# Formation energy and maximum zone-centre phonon frequency without LO shift for a set of crystals of four elements

The table lists the formation energy and maximum zone-centre phonon frequency without LO shift of 8 crystals of four elements, as calculated with SevenNet-0 in SevenNet 0.13.0. No calculation is involved in the mean atomic mass, which is given by the formula of each crystal.

| crystal | formation energy (eV/atom) | max. phonon at Γ, no LO shift (cm⁻¹) | mean atomic mass (u) |
|---|---|---|---|
| YSc2B2N5 (Immm) | -0.5419 | 813.30 | 27.0 |
| SiGeSn2O8 (I-4) | -1.8119 | 810.00 | 38.8 |
| Ca2TiBiO6 (Fm-3m) | -2.2861 | 764.12 | 43.3 |
| Al6NiCu4Ru (P2/m) | -0.3207 | 430.89 | 48.0 |
| Nb2Cr2CN (P4mm) | -0.5810 | 587.51 | 52.6 |
| TbY2ClO4 (P4/mmm) | -3.2770 | 535.04 | 54.5 |
| AlCuAgRh (F-43m) | -0.2655 | 228.73 | 75.3 |
| Zn3AlAg3Sn (Pm) | -0.0123 | 268.58 | 83.2 |

As a rule, crystals whose maximum zone-centre phonon frequency without LO shift is higher have a lower mean atomic mass. One departure is seen for Nb2Cr2CN, whose maximum zone-centre phonon frequency without LO shift of 587.51 cm⁻¹ is higher than the 430.89 cm⁻¹ of Al6NiCu4Ru, while its mean atomic mass of 52.6 u is higher than the 48.0 u of Al6NiCu4Ru.